Crystals that contain manganese: net spin moment per atom, density, formation energy and mean nearest-neighbour distance

For 8 crystals that contain manganese I calculated the net spin moment per atom, density, formation energy and mean nearest-neighbour distance with PBEsol, using VASP, and collected the results below.

```json
[
  {"crystal": "CaMnSn (P4/nmm)", "net moment per atom (μB)": 1.23, "density (g/cm³)": 4.97, "formation energy (eV/atom)": -0.230, "mean nearest-neighbour distance (Å)": 2.8815},
  {"crystal": "MnPtSb (P-43m)", "net moment per atom (μB)": 1.30, "density (g/cm³)": 10.37, "formation energy (eV/atom)": -0.074, "mean nearest-neighbour distance (Å)": 2.6446},
  {"crystal": "Sc2MnFeO6 (R-3)", "net moment per atom (μB)": 0.70, "density (g/cm³)": 4.69, "formation energy (eV/atom)": -2.493, "mean nearest-neighbour distance (Å)": 1.9546},
  {"crystal": "MnZnCdTe3 (Imm2)", "net moment per atom (μB)": 0.83, "density (g/cm³)": 5.54, "formation energy (eV/atom)": -0.217, "mean nearest-neighbour distance (Å)": 2.6871},
  {"crystal": "MnFe3CoNi3 (Pmm2)", "net moment per atom (μB)": 1.71, "density (g/cm³)": 8.66, "formation energy (eV/atom)": 0.072, "mean nearest-neighbour distance (Å)": 2.3955},
  {"crystal": "NbMnSi2 (P2_1)", "net moment per atom (μB)": 0.26, "density (g/cm³)": 6.22, "formation energy (eV/atom)": -0.419, "mean nearest-neighbour distance (Å)": 2.3839},
  {"crystal": "Mn4Co3Pd (P4/mmm)", "net moment per atom (μB)": 2.12, "density (g/cm³)": 8.74, "formation energy (eV/atom)": 0.020, "mean nearest-neighbour distance (Å)": 2.4737},
  {"crystal": "MnZnSb2 (P4/nmm)", "net moment per atom (μB)": 0.00, "density (g/cm³)": 7.36, "formation energy (eV/atom)": 0.205, "mean nearest-neighbour distance (Å)": 2.7342}
]
```

As a rule, though with exceptions, the formation energy is higher where the density is higher. MnPtSb and MnZnSb2 go against this. MnPtSb has the higher density of the two (10.37 g/cm³ against 7.36 g/cm³), yet its formation energy is lower: -0.074 eV/atom against 0.205 eV/atom. Of all the crystals here, Sc2MnFeO6 has the lowest density, 4.69 g/cm³, and MnPtSb the highest, 10.37 g/cm³.